The table below lists surface energy, work function and mean nearest-neighbour distance for 19 films with (100) faces that contain silicon, all calculated with r2SCAN in the unnamed code.

```
crystal          crystal structure    film  surface energy (J/m²)  work function (eV)  mean nearest-neighbour distance (Å)
Hf2Si(100)                  I4/mcm  13.0 Å                   2.78               2.860                               2.6975
W2MoSi6(100)                  C2/m   7.8 Å                   2.56               4.578                               2.5208
Ru2Si(100)                    Pnma   5.2 Å                   2.52               4.348                               2.4293
NbSi2(100)                  I4/mmm   4.9 Å                   2.33               4.316                               2.5605
NiSi(100)                     Pnma   5.2 Å                   2.32               5.016                               2.2563
VW3Si6Ge2(100)                C2/m  11.8 Å                   2.21               4.593                               2.5445
ThRh2Si2(100)               I4/mmm   6.1 Å                   1.99               4.106                               2.5038
NbSiAs(100)                 P4/nmm   8.7 Å                   1.98               4.547                               2.5738
CoNiSi2(100)                  P2_1  13.2 Å                   1.93               5.005                               2.2612
ZrTiSi2(100)                P2_1/m   5.1 Å                   1.87               3.713                               2.5824
CoNi2Si6(100)                 Immm   5.7 Å                   1.72               4.969                               2.2875
PdSi(100)                     Pnma  13.9 Å                   1.67               4.967                               2.4186
ZrTiSi3Ge(100)                  C2   6.6 Å                   1.64               4.114                               2.5347
NiPtSiGe(100)               Pmn2_1  10.7 Å                   1.58               4.843                               2.3379
ZrTiSi2Ge2(100)                 C2  10.9 Å                   1.51               4.025                               2.5749
NiPdSiGe(100)               Pmn2_1   8.4 Å                   1.43               4.681                               2.3294
ThCoSi3(100)                  I4mm   6.2 Å                   1.42               3.922                               2.3960
CoAuSi2(100)                Pmn2_1   7.0 Å                   1.41               4.809                               2.2692
NiSi2(100)                  I4/mcm  11.0 Å                   1.20               5.040                               2.3292
```

There is a general tendency for a larger mean nearest-neighbour distance to come with a smaller work function. Not every pair follows it. For VW3Si6Ge2(100) the mean nearest-neighbour distance is 2.5445 Å and for ThCoSi3(100) it is 2.3960 Å, but the work function of VW3Si6Ge2(100) (4.593 eV) is larger than that of ThCoSi3(100) (3.922 eV). If we group the 6 crystals that contain nickel on their own, their work function averages 4.926 eV. The others average 4.223 eV. The work function of NiSi2(100) is largest in the table at 5.040 eV, while that of Hf2Si(100) is smallest at 2.860 eV.